# Mean nearest-neighbour distance, density and net spin moment per atom of crystals that contain erbium

In this section we compare 16 crystals that contain erbium. With PBE in VASP 6.6.1, we calculate their mean nearest-neighbour distance, density and net spin moment per atom, which the table lists. We obtain the mean atomic mass from the formula, not from the calculations.

| crystal | structure | mean atomic mass (u) | mean nearest-neighbour distance (Å) | density (g/cm³) | net moment per atom (μB) |
|---|---|---|---|---|---|
| ErNbO4 | Cmmm | 54.0 | 2.033 | 6.69 | 0.500 |
| ErAl2 | cubic Laves | 73.7 | 2.939 | 6.05 | 0.795 |
| LiErSe2 | R-3m | 83.0 | 2.843 | 5.97 | 0.723 |
| ErS | NiAs type | 99.7 | 2.818 | 7.41 | 1.177 |
| ErNiRuSi2 | I-4m2 | 76.6 | 2.496 | 8.04 | 0.511 |
| Li2ErIn | Heusler | 74.0 | 3.017 | 5.81 | 0.646 |
| ErAs | zinc blende | 121.1 | 2.807 | 5.91 | 1.497 |
| LiErO2 | I4_1/amd | 51.5 | 2.225 | 6.67 | 0.750 |
| ErH2 | fluorite | 56.4 | 2.264 | 7.86 | 0.808 |
| ErTaO4 | I-4m2 | 68.7 | 2.026 | 7.65 | 0.500 |
| ErAuSn | half-Heusler | 161.0 | 2.935 | 10.31 | 0.894 |
| ErFeNiSi2 | I-4m2 | 67.6 | 2.434 | 7.58 | 0.525 |
| ErS | zinc blende | 99.7 | 2.694 | 5.50 | 1.188 |
| ErZn | CsCl type | 116.3 | 3.103 | 8.40 | 1.216 |
| ErBi | rock salt | 188.1 | 3.195 | 9.58 | 1.317 |
| ErNbO4 | I-4m2 | 54.0 | 2.022 | 6.03 | 0.500 |

For the net spin moment per atom, we find a mean of 0.562 μB among the 4 crystals that contain oxygen and a mean of 0.941 μB among the others. Crystals with a higher mean atomic mass tend to have a larger net spin moment per atom as well. The trend breaks for ErNiRuSi2 and ErH2. Although the mean atomic mass of ErNiRuSi2 is higher (76.6 u, compared with 56.4 u for ErH2), the net spin moment per atom of ErNiRuSi2 is smaller (0.511 μB, compared with 0.808 μB).